### Table of calculated volume per atom and density: crystals of the WC type

For 9 crystals of the WC type, the volume per atom and density were calculated with PBE using VASP 6.6.1, and the results are given in the table. The column of mean atomic masses is given by the formula of each crystal rather than by the calculations.

| crystal | mean atomic mass (u) | volume per atom (Å³) | density (g/cm³) |
|---|---|---|---|
| GaH | 35.4 | 11.65 | 5.04 |
| CoIr | 125.6 | 13.00 | 16.04 |
| AlRu | 64.0 | 14.13 | 7.52 |
| InO | 65.4 | 15.01 | 7.24 |
| ZnTl | 134.9 | 24.48 | 9.15 |
| NaSc | 34.0 | 28.14 | 2.00 |
| SrBe | 48.3 | 31.16 | 2.58 |
| CaLi | 23.5 | 33.52 | 1.17 |
| KI | 83.0 | 46.83 | 2.94 |

Values of the density range from 1.17 g/cm³ for CaLi to 16.04 g/cm³ for CoIr. A broad positive relation between mean atomic mass and density is seen: the crystals with a higher mean atomic mass mostly show a higher density.

An exception to this tendency is provided by KI and AlRu: KI has the higher mean atomic mass of the two (83.0 u against 64.0 u), yet its density (2.94 g/cm³) is lower than that of AlRu (7.52 g/cm³). Although the atoms of KI are heavier, it is less dense than AlRu. This is explained by the room they take up, with a volume per atom of 46.83 Å³ against 14.13 Å³.